### Table of minimum direct gaps for crystals that contain oxygen

This page collects the minimum direct gaps of 12 crystals that contain oxygen, as calculated with HSE06@PBE in GPAW. Structures were not relaxed in these runs but taken from a prior relaxation with r2SCAN. Unlike the other columns, the mean atomic mass comes straight from the formula rather than from the calculations.

```
crystal            minimum direct gap (eV)  mean atomic mass (u)
MgSnO3 (R-3)                          4.66                    38
BaHf2PbO6 (Pmm2)                      4.99                    80
CaMoO4 (I4_1/a)                       5.26                    33
KLaZrSnO6 (I-4)                       5.98                    48
CaLaAlO4 (I4mm)                       5.32                    39
MgZnIn4O8 (F-43m)                     3.14                    48
NaReO4 (I4_1/a)                       5.18                    46
MgCdSnO3 (Pmm2)                       1.54                    51
InSbO4 (P3_121)                       3.40                    50
Sr2ZrHfO6 (Fm-3m)                     5.37                    54
SrZrO3 (I4/mcm)                       5.62                    45
HfO2 (P4_2/nmc)                       6.63                    70
```

Knowing the mean atomic mass of a crystal in this table tells one little about its minimum direct gap. The minimum direct gap is largest for HfO2 and smallest for MgCdSnO3, at 6.63 eV and 1.54 eV respectively.